# Results on volume per atom, transverse speed of sound and density for crystals of three elements

The following table gives calculated values for 7 crystals of three elements. The volume per atom, transverse speed of sound and density were computed with PET-OMat-S, and all runs were performed with UPET 0.3.1.

| crystal | structure | volume per atom (Å³) | transverse speed of sound (km/s) | density (g/cm³) |
|---|---|---|---|---|
| CoNi3H4 | Pm-3m | 6.385 | 2.743 | 7.772 |
| Hf2Ni3S2 | R-3m | 14.740 | 2.310 | 9.611 |
| TiInN2 | P4/mmm | 11.473 | 3.631 | 6.901 |
| Ta3BeGa | Cmmm | 15.526 | 2.637 | 13.296 |
| Co3PdGe4 | Pm | 14.097 | 2.615 | 8.448 |
| Ge5Te3Se2 | R-3m | 25.288 | 2.251 | 5.936 |
| TaAlFe2 | Heusler | 12.852 | 3.695 | 10.324 |

- Among all entries, the transverse speed of sound is highest for TaAlFe2, with 3.695 km/s, and lowest for Ge5Te3Se2, with 2.251 km/s.
- In general, the higher the transverse speed of sound, the smaller the volume per atom, with some exceptions.
- The comparison of TaAlFe2 with CoNi3H4 runs against this tendency. Although the transverse speed of sound of TaAlFe2 is higher, at 3.695 km/s compared with 2.743 km/s, its volume per atom of 12.852 Å³ is larger than the 6.385 Å³ of CoNi3H4.